We calculate the volumes per atom of 14 crystals of space group P6/mmm with PBE, running VASP 6.6.1, and collect the results in this table. We derive the mean atomic mass from the chemical formula, not from the calculations.

\begin{tabular}{lrr}
\hline
crystal & mean atomic mass (u) & volume per atom (Å³) \\
\hline
LuPdO2 & 78.35 & 16.55 \\
ZnCd2S & 80.56 & 21.21 \\
SrZr2O3 & 53.01 & 13.91 \\
ScSiC3 & 21.81 & 13.74 \\
WS2 & 82.65 & 16.21 \\
AlSi5 & 27.90 & 16.16 \\
Sr3Zn2H & 65.77 & 29.05 \\
LiHf3As2 & 115.38 & 23.21 \\
Zr3Si2F & 58.14 & 23.45 \\
ZrC3 & 31.81 & 15.35 \\
In3P & 93.86 & 24.88 \\
SiGe2N & 46.84 & 17.79 \\
Al3Pt & 69.01 & 21.02 \\
IrAs7 & 89.58 & 31.58 \\
\hline
\end{tabular}

- IrAs7 has the largest volume per atom in the table, at 31.58 Å³, and ScSiC3 has the smallest, at 13.74 Å³.
- Crystals with a higher mean atomic mass mostly have a larger volume per atom as well.
- The tendency does not hold for WS2 and Zr3Si2F. Although WS2 has a higher mean atomic mass (82.65 u, against 58.14 u for Zr3Si2F), its volume per atom of 16.21 Å³ is smaller than the 23.45 Å³ of Zr3Si2F.